**Crystals of space group F-43m that contain oxygen: lattice parameter a and density**

The lattice parameter a and density of 16 crystals of space group F-43m that contain oxygen were calculated with MACE-MPA-0, using MACE 0.3.16, and are given in the table. The mean atomic mass is fixed by the formula and is not a result of the runs.

| crystal | a (Å) | density (g/cm³) | mean atomic mass (u) |
|---|---|---|---|
| KLaHfBiO6 | 8.4711 | 7.228 | 66 |
| BaSrHfSnO6 | 8.3084 | 7.159 | 62 |
| BaSrDySbO6 | 8.4549 | 6.651 | 61 |
| KLaHfNbO6 | 8.1797 | 6.619 | 55 |
| SrCaZrHfO6 | 8.2998 | 5.732 | 49 |
| Ga4CdSnO8 | 8.8430 | 6.128 | 46 |
| SrLaTiFeO6 | 7.9076 | 5.726 | 43 |
| GeSnO4 | 8.4952 | 2.766 | 43 |
| HfMnFe4O8 | 8.7832 | 5.733 | 42 |
| SrMgTaAlO6 | 7.7560 | 5.920 | 42 |
| BaSO4 | 7.3806 | 3.856 | 39 |
| TiSnO4 | 8.6971 | 2.328 | 38 |
| CdFe4GeO8 | 8.7213 | 5.371 | 38 |
| CaLaTiFeO6 | 7.8077 | 5.285 | 38 |
| ZrTiO4 | 8.7691 | 2.000 | 34 |
| AlCo4SiO8 | 8.2585 | 4.939 | 30 |

No clear relation between lattice parameter a and density shows in this table. BaSrDySbO6 and GeSnO4 differ little in lattice parameter a, 8.4549 Å against 8.4952 Å, yet clearly in density, 6.651 g/cm³ against 2.766 g/cm³. The lattice parameter a of Ga4CdSnO8, 8.8430 Å, is the largest in the table. That of BaSO4, 7.3806 Å, is the smallest.

These results do not tell whether every crystal here can be made, and some exist only on paper.